**Table of band gap and maximum zone-centre phonon frequency without LO shift for crystals that contain gallium**

PBE+D3(BJ) calculations in GPAW 26.7.0 supplied the band gap and maximum zone-centre phonon frequency without LO shift of the 6 crystals that contain gallium in the following table.

```
crystal     structure  band gap (eV)  max. phonon at Γ, no LO shift (cm⁻¹)
GaSe              R3m           0.79                                 309.2
Ga2SbP          P-4m2           0.17                                 331.1
Ga2SbAs          P3m1           0.00                                 254.8
Ga2Tl2Se3S       P3m1           0.00                                 259.7
AlGaSbAs         P3m1           0.31                                 328.6
GaS               R3m           1.51                                 368.4
```

Sorting the table by band gap shows the maximum zone-centre phonon frequency without LO shift increasing for the most part. The tendency fails for GaSe relative to Ga2SbP: the band gap is larger for GaSe (0.79 eV, as against 0.17 eV), whereas the maximum zone-centre phonon frequency without LO shift is lower (309.2 cm⁻¹, as against 331.1 cm⁻¹). For the 3 crystals that contain antimony, the mean band gap comes to 0.16 eV. The remaining crystals average 0.77 eV. Band gaps obtained with PBE+D3(BJ) tend to be smaller than the measured gaps.